### Calculated change in volume per atom and distance to the site's neighbours for point defects in crystals that contain zinc

Below you'll find change in volume per atom and distance to the site's neighbours for 11 point defects in crystals that contain zinc. These are calculated values. I used VASP with PBEsol.

```
crystal	crystal structure	defect	change in volume (%)	mean distance to neighbours (Å)
ZnS	R3m	20% B	-7.232	2.13
Mg6ZnS7	R-3m	16.7% Al	-0.396	2.50
Zn3CdO4	P3m1	8.33% Ga, +0.75% biaxial strain in the (0001) plane	0.585	1.90
Zn3HgSe2S2	Amm2	25% Sb	4.570	2.56
Ba2ZnTeO6	Fm-3m	Au-doped, cell of 40 atoms	2.439	2.18
MgZnHg2S4	Pmm2	25% As	1.736	2.62
ZnCd2HgS4	P3m1	25% As	1.396	2.61
ZnSiP2	P3m1	11.1% Cu	-0.967	2.22
Li6ZnCd	R-3m	Cu-doped, cell of 32 atoms	-2.530	2.86
ZnSe	wurtzite	8.33% Cu, +2% biaxial strain in the (0001) plane	-0.631	2.41
Zn2Cd5Se6S	R3m	20% Li	-2.389	2.57
```

There is no clear trend between distance to the site's neighbours and change in volume per atom in these crystals. The mean distance to the site's neighbours is 2.60 Å for the 3 crystals that contain mercury. For all others it is 2.35 Å.